## Maximum gap near the Fermi level and distance to the site's neighbours of sulfur-doped crystals

Listed are 9 sulfur-doped crystals with their maximum gap near the Fermi level and distance to the site's neighbours, all computed at the GFN1-xTB level in tblite.

```
crystal    crystal structure                                                              defect  max. gap near the Fermi level (eV)  mean distance to neighbours (Å)
BN                     I-4m2    S-doped, −2% biaxial strain in the (001) plane, cell of 32 atoms                                 7.1                             1.75
Si3N4                  I-43d                                           S-doped, cell of 28 atoms                                 3.1                             2.20
BP                     I-4m2  S-doped, +1.6% biaxial strain in the (001) plane, cell of 32 atoms                                 2.0                             2.02
CuCl             zinc blende                                           S-doped, cell of 32 atoms                                 1.6                             2.27
AgCl               rock salt                                           S-doped, cell of 32 atoms                                 1.5                             2.59
BAs              zinc blende                                           S-doped, cell of 32 atoms                                 1.4                             2.01
WMo2Se6                   Cm                                           S-doped, cell of 27 atoms                                 1.2                             2.43
PtSe2                      –                                    S-doped, sheet, cell of 36 atoms                                 1.0                             2.44
WMo3TeSe7                 Cm                                           S-doped, cell of 24 atoms                                 1.0                             2.46
```

The maximum gap near the Fermi level averages 3.5 eV among the 3 crystals that contain boron and 1.6 eV among the others. The distance to the site's neighbours mostly falls as the maximum gap near the Fermi level rises, being smaller in crystals whose maximum gap near the Fermi level is larger. The tendency fails for S-doped Si3N4 compared with S-doped BAs: maximum gap near the Fermi level 3.1 eV against 1.4 eV, yet distance to the site's neighbours 2.20 Å against 2.01 Å, so its distance to the site's neighbours is larger despite its larger maximum gap near the Fermi level.